### Calculated electron affinity, ionisation energy and minimum direct gap of sheets that contain selenium

Listed below are the electron affinity, ionisation energy and minimum direct gap of 8 sheets that contain selenium. All values were obtained from calculations with PBE0@PBE in GPAW. The structures used here were obtained beforehand by relaxation with r2SCAN+D3(BJ).

```
crystal       form  electron affinity (eV)  ionisation energy (eV)  minimum direct gap (eV)
HfSe2     2 layers                    4.32                   6.358                     3.10
Bi2Se3    3 layers                    4.73                   6.148                     1.42
InSe      3 layers                    3.48                   6.112                     2.77
GaSe      3 layers                    3.28                   6.046                     2.78
Zr2Se3S   3 layers                    4.50                   6.526                     2.08
ZrHf3Se8  2 layers                    4.39                   6.345                     2.01
As2Se3    2 layers                    3.22                   6.238                     3.22
Hf2SeS3   2 layers                    4.44                   6.884                     2.51
```

- The smallest minimum direct gap is obtained for Bi2Se3, with 1.42 eV, and the largest for As2Se3, with 3.22 eV.
- Crystals with a larger electron affinity mostly have a smaller minimum direct gap.
- An exception is found in HfSe2 and InSe: HfSe2 has the larger electron affinity of the two (4.32 eV against 3.48 eV), yet its minimum direct gap is larger than that of InSe (3.10 eV against 2.77 eV).